## Crystals of four elements, with computed band gaps

The table below lists the band gaps of 19 crystals of four elements, as calculated with PBE+D3(BJ) in GPAW. Prior to these calculations, each crystal structure was relaxed with PBEsol. The column of mean atomic masses was derived from the formulas, not from the calculations.

<table>
<tr><th>crystal</th><th>structure</th><th>band gap (eV)</th><th>mean atomic mass (u)</th></tr>
<tr><td>AuSbAsI</td><td>R3m</td><td>0.00</td><td>130</td></tr>
<tr><td>Cu2AgAuSn2</td><td>I4mm</td><td>0.00</td><td>112</td></tr>
<tr><td>GaTlAsP</td><td>P3m1</td><td>0.00</td><td>95</td></tr>
<tr><td>Mg2Zn3CdTe6</td><td>P3m1</td><td>1.13</td><td>94</td></tr>
<tr><td>Al5Ga3In2Sb10</td><td>Pm</td><td>0.29</td><td>90</td></tr>
<tr><td>AlGaIn2Se6</td><td>Cm</td><td>1.02</td><td>80</td></tr>
<tr><td>Mg2Cd2TeSe3</td><td>P3m1</td><td>1.00</td><td>80</td></tr>
<tr><td>KTl2AsO4</td><td>I-42m</td><td>0.56</td><td>73</td></tr>
<tr><td>MgZn2CdSe4</td><td>Amm2</td><td>1.31</td><td>73</td></tr>
<tr><td>MgZn2CdSe4</td><td>P3m1</td><td>1.03</td><td>73</td></tr>
<tr><td>GaInAsP</td><td>Pmm2</td><td>0.37</td><td>73</td></tr>
<tr><td>Lu2InSbO6</td><td>R3</td><td>2.26</td><td>68</td></tr>
<tr><td>AlGa5As3P3</td><td>Pm</td><td>1.30</td><td>58</td></tr>
<tr><td>GaInCu2S4</td><td>I-4</td><td>0.46</td><td>55</td></tr>
<tr><td>AlB2Sb2P</td><td>I-4m2</td><td>0.00</td><td>54</td></tr>
<tr><td>Li4ZnAg2Sn</td><td>R3m</td><td>0.00</td><td>53</td></tr>
<tr><td>Al2GaAs2P</td><td>P3m1</td><td>1.29</td><td>51</td></tr>
<tr><td>Zn3As2S2Cl8</td><td>C2/m</td><td>2.40</td><td>46</td></tr>
<tr><td>Li2AgHF2</td><td>P-3m1</td><td>0.00</td><td>27</td></tr>
</table>

For the crystals listed here, the band gap cannot be predicted from the mean atomic mass in any clear way. The 3 crystals that contain silver have a mean band gap of 0.00 eV, whereas the mean for the others is 0.90 eV. With mean atomic mass values of 95 u and 94 u, GaTlAsP and Mg2Zn3CdTe6 are nearly matched, but the band gap of GaTlAsP (0.00 eV) differs clearly from that of Mg2Zn3CdTe6 (1.13 eV). These calculations say nothing about whether each crystal can be made. Some of the crystals considered exist only on paper.